**Computed change in volume per atom and distance to the site's neighbours across point defects in crystals that contain copper**

This table collects 12 point defects in crystals that contain copper. Their change in volume per atom and distance to the site's neighbours were calculated with UPET 0.3.1 at the PET-MAD-S 1.6 level.

| crystal | crystal structure | defect | change in volume (%) | mean distance to neighbours (Å) |
|---|---|---|---|---|
| Ni2CuSn | Amm2 | Ge-doped, cell of 32 atoms | −1.498 | 2.571 |
| Cu3Au3Sn2 | Amm2 | 16.7% Ag | −0.355 | 2.905 |
| Cu4Ag3Pt | Pmm2 | 12.5% Pd | 1.814 | 2.721 |
| InCuPI | I2_12_12_1 | 12.5% Pd | 0.177 | 2.308 |
| Al2Cu | I4/mcm | 6.25% Nb | 1.929 | 2.639 |
| GaCoCuAs | Pmn2_1 | Hg-doped, cell of 32 atoms | 1.650 | 2.718 |
| Cu3Se2 | P-42_1m | Zn-doped, cell of 30 atoms | 0.914 | 2.576 |
| ScInCu2 | Heusler | Pb-doped, cell of 32 atoms | 0.712 | 2.820 |
| TlCu2Se2 | I4/mmm | 10% S | −0.820 | 2.334 |
| Cu4SnN4 | P-43m | S-doped, cell of 36 atoms | 2.631 | 2.324 |
| GaCuSe2 | I-42d | C-doped, cell of 40 atoms | −3.033 | 1.928 |
| Cu2HgSnTe4 | I-42m | Zn-doped, cell of 32 atoms | −1.357 | 2.692 |

If you sort by change in volume per atom, S-doped Cu4SnN4 comes out on top with 2.631 %, while C-doped GaCuSe2 sits at the bottom with −3.033 %. If you compare change in volume per atom with distance to the site's neighbours row by row, no consistent trend shows up. Grouping the rows helps here: the crystals that contain selenium, 3 in all, have a mean change in volume per atom of −0.980 %, and the others have a mean of 0.634 %.